# Numerical experiment: density, density of states near the Fermi level and mean nearest-neighbour distance of crystals of three elements

PBE+D3 calculations in GPAW supplied the density, density of states near the Fermi level and mean nearest-neighbour distance of the 11 crystals of three elements in the following table. The mean atomic mass is not a calculated result. It follows directly from the chemical formula.

| crystal | structure | density (g/cm³) | DOS within 0.2 eV of the Fermi level (states/eV per atom) | mean nearest-neighbour distance (Å) | mean atomic mass (u) |
|---|---|---|---|---|---|
| Li2InPb | Heusler | 6.9 | 0.34 | 2.973 | 83.97 |
| InAgAu3 | P3m1 | 13.3 | 0.33 | 2.729 | 162.72 |
| Li2CdPb | Heusler | 7.1 | 0.33 | 2.932 | 83.37 |
| LiMg2Tl | Heusler | 5.2 | 0.29 | 2.999 | 64.98 |
| LiMg2Ga | Heusler | 2.9 | 0.28 | 2.869 | 31.32 |
| LiMg2Zn | Heusler | 2.9 | 0.26 | 2.833 | 30.23 |
| GaCuS2 | P3m1 | 4.3 | 0.12 | 2.259 | 49.35 |
| In4PN3 | P3m1 | 6.2 | 0.10 | 2.214 | 66.53 |
| InAuO | Cmme | 8.6 | 0.07 | 2.158 | 109.26 |
| Ga4PN3 | P3m1 | 5.3 | 0.06 | 2.030 | 43.99 |
| Al4PN3 | P3m1 | 3.0 | 0.05 | 1.954 | 22.62 |

Of the crystals in the table, Li2InPb has the highest density of states near the Fermi level, at 0.34 states/eV per atom, and Al4PN3 the lowest, at 0.05 states/eV per atom. The density of states near the Fermi level and the mean nearest-neighbour distance broadly go together: crystals whose density of states near the Fermi level is higher mostly have a larger mean nearest-neighbour distance. The tendency fails for InAgAu3 relative to LiMg2Ga: the density of states near the Fermi level is higher for InAgAu3 (0.33 states/eV per atom, as against 0.28 states/eV per atom), whereas the mean nearest-neighbour distance is smaller (2.729 Å, as against 2.869 Å). For the 3 crystals that contain phosphorus, the mean density of states near the Fermi level comes to 0.07 states/eV per atom. The remaining crystals average 0.25 states/eV per atom. Each step down the group gives a higher value of density of states near the Fermi level: Al4PN3 0.05 states/eV per atom, Ga4PN3 0.06 states/eV per atom, In4PN3 0.10 states/eV per atom.